**Density and lattice parameter a across crystals of space group Fd-3m that contain carbon**

The table lists density and lattice parameter a for 8 crystals of space group Fd-3m that contain carbon, calculated with PBEsol in the unnamed code. The mean atomic mass column comes from the chemical formula, not from the calculations.

| crystal | mean atomic mass (u) | density (g/cm³) | a (Å) |
|---|---|---|---|
| Si2C | 23 | 3.5 | 8.0609 |
| Sc2C | 34 | 3.3 | 9.3800 |
| Ti2C | 36 | 4.6 | 8.5490 |
| V2C | 38 | 5.9 | 8.0155 |
| ScTaC2 | 62 | 9.1 | 9.0107 |
| Zr2C | 65 | 6.4 | 9.3311 |
| Nb2C | 66 | 7.9 | 8.7286 |
| Ta2C | 125 | 15.2 | 8.6849 |

A higher density generally goes with a higher mean atomic mass, though not in every case. The tendency does not hold for Si2C and Sc2C. Despite a higher density (3.5 g/cm³ against 3.3 g/cm³), Si2C has a lower mean atomic mass, 23 u against 34 u. The lower density of Sc2C comes from more room per atom, not lighter atoms. Volume per atom is 17.19 Å³ for Sc2C and 10.91 Å³ for Si2C. Since density is mean atomic mass divided by volume per atom, this outweighs the heavier atoms of Sc2C. Replacing one element by the next heavier one in its group raises density each time: V2C 5.9 g/cm³, Nb2C 7.9 g/cm³, Ta2C 15.2 g/cm³.